## Calculated density of states near the Fermi level and maximum atomic spin moment of crystals that contain manganese

Using FLEUR at the WC level, we calculated the density of states near the Fermi level and maximum atomic spin moment of 8 crystals that contain manganese. The table summarizes the results. The structures used here were obtained from an earlier relaxation with PBEsol. The mean atomic mass requires no calculation, as the formula determines it.

```
crystal            mean atomic mass (u)  DOS within 0.2 eV of the Fermi level (states/eV per atom)  max. spin moment of an atom (μB)
MnBeN2 (P6_3/mmc)                    23                                                      0.362                              1.03
MnO2 (Pnnm)                          29                                                      0.216                              2.30
MnGaCo2 (Heusler)                    61                                                      0.547                              2.60
Mn2Cu2AsP (P4mm)                     57                                                      0.337                              2.71
Mn2Co3S2 (R-3m)                      50                                                      0.788                              3.50
Mn3CoNiPt (P4mm)                     80                                                      0.645                              3.57
MnCr3Te4 (P2/m)                      90                                                      0.619                              3.63
MnCoS2 (R-3m)                        44                                                      0.717                              3.80
```

- Among these crystals, the maximum atomic spin moment of MnCoS2 is largest, at 3.80 μB. That of MnBeN2 is smallest, at 1.03 μB.
- A larger maximum atomic spin moment mostly goes with a higher density of states near the Fermi level.
- MnCr3Te4 departs from this trend: its maximum atomic spin moment of 3.63 μB exceeds the 3.50 μB of Mn2Co3S2, yet its density of states near the Fermi level of 0.619 states/eV per atom is lower than the 0.788 states/eV per atom of Mn2Co3S2.
- A mean maximum atomic spin moment of 3.37 μB is found for the 4 crystals that contain cobalt, against 2.42 μB for all others.